# Computed electron affinity, minimum direct gap and ionisation energy for sheets that contain germanium

This memo covers 6 sheets that contain germanium. Their electron affinity, minimum direct gap and ionisation energy come from PBE0@PBE calculations run in GPAW 26.7.0 and are given in the table that follows. Keep in mind that the geometries come from an earlier relaxation with PBE+D3(BJ).

| crystal | form | electron affinity (eV) | minimum direct gap (eV) | ionisation energy (eV) |
|---|---|---|---|---|
| SiGe5P6 | 2 layers | 3.564 | 2.11 | 5.495 |
| SiGeP2 | 2 layers | 3.412 | 2.25 | 5.618 |
| Ge2AsP | single layer | 3.201 | 2.90 | 6.039 |
| GeP | single layer | 3.296 | 3.13 | 6.281 |
| NaGeI3 | single layer | 2.539 | 4.43 | 6.912 |
| GeSnS4 | single layer | 4.975 | 2.61 | 7.439 |

Sorting by minimum direct gap and by ionisation energy gives broadly similar orders, since crystals with a larger minimum direct gap tend to have a higher ionisation energy. When GeP and GeSnS4 are compared, the tendency is reversed: GeP has the larger minimum direct gap, 3.13 eV against 2.61 eV, yet its ionisation energy is lower, 6.281 eV against 7.439 eV. Of the crystals listed, GeSnS4 has the highest ionisation energy (7.439 eV) and SiGe5P6 has the lowest ionisation energy (5.495 eV).